Calculated density, mean nearest-neighbour distance and density of states near the Fermi level for crystals of space group Imm2 that contain silicon

Here we compare density, mean nearest-neighbour distance and density of states near the Fermi level for 13 crystals of space group Imm2 that contain silicon. The values come from calculations with PBEsol, run in VASP 6.6.1. One column is different. The mean atomic mass comes from the formula, not from the calculations.

| crystal | density (g/cm³) | mean nearest-neighbour distance (Å) | mean atomic mass (u) | DOS within 0.2 eV of the Fermi level (states/eV per atom) |
|---|---|---|---|---|
| La2AuIrSi2 | 9.1 | 2.652 | 120.5 | 0.655 |
| La2InSi2Pb | 7.0 | 2.820 | 109.3 | 0.462 |
| SiGe3Sn2 | 5.1 | 2.520 | 80.6 | 0.059 |
| Si3Ge3Sn4 | 4.9 | 2.539 | 77.7 | 0.068 |
| TiWSi2 | 8.3 | 2.565 | 72.0 | 0.363 |
| Hf2Nb3SiCN3 | 9.8 | 2.226 | 71.8 | 0.471 |
| Si3GeSn2 | 4.4 | 2.470 | 65.7 | 0.080 |
| Hf2Ti3SiCN3 | 7.7 | 2.141 | 58.3 | 0.411 |
| CoNiPtSi6 | 6.5 | 2.326 | 53.5 | 0.152 |
| NiPdRuSi6 | 5.6 | 2.363 | 48.3 | 0.233 |
| Mo3SiO4 | 7.3 | 2.150 | 47.5 | 0.565 |
| NiSi2P3 | 3.4 | 2.198 | 34.6 | 0.234 |
| Ti3SiO4 | 4.8 | 2.073 | 29.5 | 0.364 |

The highest density belongs to Hf2Nb3SiCN3 (9.8 g/cm³). The lowest density belongs to NiSi2P3 (3.4 g/cm³). As a rule, a higher density goes with a higher density of states near the Fermi level. Some crystals may not follow it. SiGe3Sn2 goes against this. Its density is higher than that of NiSi2P3, 5.1 g/cm³ against 3.4 g/cm³. Yet its density of states near the Fermi level is lower: 0.059 states/eV per atom against 0.234 states/eV per atom. CoNiPtSi6 and Ti3SiO4 also break the pattern. CoNiPtSi6 has the higher density, 6.5 g/cm³ against 4.8 g/cm³. Yet its density of states near the Fermi level is lower: 0.152 states/eV per atom against 0.364 states/eV per atom.